The table below collects the mean nearest-neighbour distance and band gap for 9 crystals of three elements, computed with PBE+D3(BJ) in Quantum ESPRESSO. One column doesn't come from the calculations at all. The mean atomic mass follows directly from each formula. Band gaps from PBE+D3(BJ) usually come out smaller than measured ones.

| crystal | mean atomic mass (u) | mean nearest-neighbour distance (Å) | band gap (eV) |
|---|---|---|---|
| RbPbBr3 (cubic perovskite) | 106.5 | 3.189 | 1.6 |
| Au2ICl (P4mm) | 139.1 | 2.824 | 0.0 |
| In2PBr (Pmn2_1) | 85.1 | 2.662 | 0.3 |
| Cd2SeS (P3m1) | 84.0 | 2.563 | 0.7 |
| CaZnF4 (Cmmm) | 30.2 | 2.083 | 5.0 |
| MgZnO2 (P3m1) | 30.4 | 1.979 | 1.8 |
| MgZnO2 (Pmc2_1) | 30.4 | 1.971 | 2.1 |
| LiSi2N3 (Cmc2_1) | 17.5 | 1.767 | 5.2 |
| RbClO4 (F-43m) | 30.8 | 1.761 | 5.3 |

As a rough rule in this table, a larger mean nearest-neighbour distance goes along with a smaller band gap, with some exceptions. Take RbPbBr3 and In2PBr, though. The mean nearest-neighbour distance of RbPbBr3 is larger, 3.189 Å to 2.662 Å, but its band gap, at 1.6 eV, is larger than the 0.3 eV of In2PBr.